## Crystals of space group Imm2: volume per atom and formation energy

The table below lists the volume per atom and formation energy of 16 crystals of space group Imm2. All values were calculated with PET-OMat-S in UPET 0.3.1.

| crystal | volume per atom (Å³) | formation energy (eV/atom) |
|---|---|---|
| Al2In2Sb3As | 26.0 | 0.040 |
| HfTiVN3 | 10.2 | -1.523 |
| SiGe4Sn4C | 24.9 | 0.315 |
| AlWN2 | 9.6 | -0.390 |
| Cd2HgSe2S | 28.9 | -0.467 |
| VNiCu | 11.8 | -0.070 |
| Co3Re | 11.7 | 0.081 |
| AlIn4AsP4 | 25.8 | -0.294 |
| AlGa2P3 | 20.9 | -0.490 |
| SiGeC | 14.5 | 0.393 |
| SnPb2TeSe2 | 31.2 | -0.459 |
| ZrHf2V | 20.6 | 0.141 |
| Ti3WCN | 12.8 | -0.827 |
| Zn4CdSe4S | 24.1 | -0.698 |
| MgHg2Te2Se | 33.6 | -0.449 |
| Ge3TeSeS | 24.5 | -0.147 |

The volume per atom does not follow the formation energy in any clear way for these crystals.